Crystals of space group P4_2/mnm that contain oxygen: elastic constant C33, lattice parameter a, bulk modulus and Debye temperature

The table below lists the elastic constant C33, lattice parameter a, bulk modulus and Debye temperature of 8 crystals of space group P4_2/mnm that contain oxygen. All values were calculated with PET-OMat-S in UPET.

```
crystal  C33 (GPa)  a (Å)  bulk modulus (GPa)  elastic Debye temperature (K)
ZnO         213.45  5.624              120.03                          370.1
Ta2PtO6     293.97  4.964              183.25                          371.4
Ta2PdO6     316.11  4.924              188.40                          417.8
Ta2ZnO6     344.00  4.804              182.27                          458.5
CaTa2O6     373.36  4.911              173.01                          467.4
HfNb2O6     346.42  4.953              211.74                          538.8
TiO2        467.22  4.652              210.18                          774.6
SiO2        688.81  4.237              266.01                         1120.9
```

The highest bulk modulus belongs to SiO2 (266.01 GPa), and the lowest to ZnO (120.03 GPa). As a general tendency, the Debye temperature is higher where the bulk modulus is higher. Here is one case that does not fit: the bulk modulus is 183.25 GPa for Ta2PtO6 and 173.01 GPa for CaTa2O6, while the Debye temperature is 371.4 K for Ta2PtO6 and 467.4 K for CaTa2O6, so Ta2PtO6 has the lower Debye temperature of the two.